In the following table, 7 crystals that contain sulfur are compared by their minimum optical phonon frequency, band gap and maximum zone-centre phonon frequency without LO shift, as calculated with PBEsol in VASP.

```
crystal    structure  min. optical phonon at Γ (cm⁻¹)  band gap (eV)  max. phonon at Γ, no LO shift (cm⁻¹)
SiS2          rutile                              -92          0.000                                   520
Hg4TeSe2S      P-42m                               12          0.000                                   230
KTcS4         I4_1/a                              -33          0.414                                   507
Al2Se2S           Cm                               51          1.214                                   424
AgCSN            R3m                               68          2.146                                  2192
K5PS4Cl2        Amm2                               41          2.786                                   530
CaSO4          F-43m                              -32          5.178                                  1081
```

There is a general tendency for the band gap to be larger when the maximum zone-centre phonon frequency without LO shift is higher. Compared with Al2Se2S, SiS2 has a higher maximum zone-centre phonon frequency without LO shift (520 cm⁻¹ versus 424 cm⁻¹) but a smaller band gap (0.000 eV versus 1.214 eV), contrary to the general pattern. With almost equal maximum zone-centre phonon frequency without LO shift values of 520 cm⁻¹ and 530 cm⁻¹, SiS2 and K5PS4Cl2 nevertheless show distinctly different band gap values, 0.000 eV and 2.786 eV. Measured band gaps are usually larger than those obtained with PBEsol. The phonon table reports imaginary frequencies as negative values, and any such value indicates that the structure is not stable in this form.